The table below collects the maximum gap near the Fermi level and maximum atomic spin moment of 11 point defects in crystals that contain silicon, all of them calculated with HSE06 in VASP. All structures had first been relaxed with PBE, and the present calculations were carried out on these relaxed structures.

<table>
<tr><th>crystal</th><th>crystal structure</th><th>defect</th><th>max. gap near the Fermi level (eV)</th><th>max. spin moment of an atom (μB)</th></tr>
<tr><td>SiO2</td><td>P3_121</td><td>Ga-doped, cell of 27 atoms</td><td>6.306</td><td>0.285</td></tr>
<tr><td>Si2GeO6</td><td>C2</td><td>25% Al</td><td>4.806</td><td>0.246</td></tr>
<tr><td>TiSiO4</td><td>C2</td><td>25% N, +0.5% biaxial strain in the (110) plane</td><td>1.984</td><td>0.581</td></tr>
<tr><td>Si5SnC6</td><td>P3m1</td><td>5.56% P</td><td>1.307</td><td>0.034</td></tr>
<tr><td>Si2N2O</td><td>Cmc2_1</td><td>Ga-doped, cell of 30 atoms</td><td>5.624</td><td>0.227</td></tr>
<tr><td>HfSiO4</td><td>F-43m</td><td>In-doped, cell of 24 atoms</td><td>5.556</td><td>0.102</td></tr>
<tr><td>ZnSiO3</td><td>Imm2</td><td>Zn vacancy, cell of 29 atoms</td><td>3.432</td><td>0.431</td></tr>
<tr><td>Si3N4</td><td>I-43d</td><td>Si vacancy, cell of 27 atoms</td><td>3.056</td><td>0.526</td></tr>
<tr><td>Hf5SiN8</td><td>F-43m</td><td>Hf vacancy (4-fold site), cell of 27 atoms</td><td>0.673</td><td>0.415</td></tr>
<tr><td>SiC</td><td>P6_3mc</td><td>C interstitial, cell of 33 atoms</td><td>1.486</td><td>0.000</td></tr>
<tr><td>Si3Ge3N8</td><td>Pm</td><td>Ge vacancy (site 3 of 3), cell of 27 atoms</td><td>1.838</td><td>0.620</td></tr>
</table>

The largest maximum gap near the Fermi level in the table belongs to Ga-doped SiO2 and the smallest to the Hf vacancy in Hf5SiN8, the two values being 6.306 eV and 0.673 eV. As far as this set of crystals is concerned, the maximum atomic spin moment gives no clear indication of the maximum gap near the Fermi level. Grouping the crystals shows a mean maximum gap near the Fermi level of 4.618 eV for the 6 that contain oxygen, set against 1.672 eV for all the others.